Computed Fermi velocities across crystals that contain vanadium

Calculated values of Fermi velocities are given for 6 crystals that contain vanadium. The calculations used PBE in CP2K. All structures were relaxed with r2SCAN before these calculations. The mean atomic mass column follows directly from each formula and was not calculated.

```
crystal        mean atomic mass (u)  mean Fermi velocity (×10⁵ m/s)
HfVSi2 (R-3m)                 71.40                             2.7
HfVCN (R3m)                   63.86                             3.9
VMoC2 (R3m)                   42.73                             3.4
TiVC (R3m)                    36.94                             2.7
V2H (C222)                    34.30                             3.4
VWC2 (P-4m2)                  64.70                             3.6
```

The Fermi velocity does not follow the mean atomic mass in any clear way here.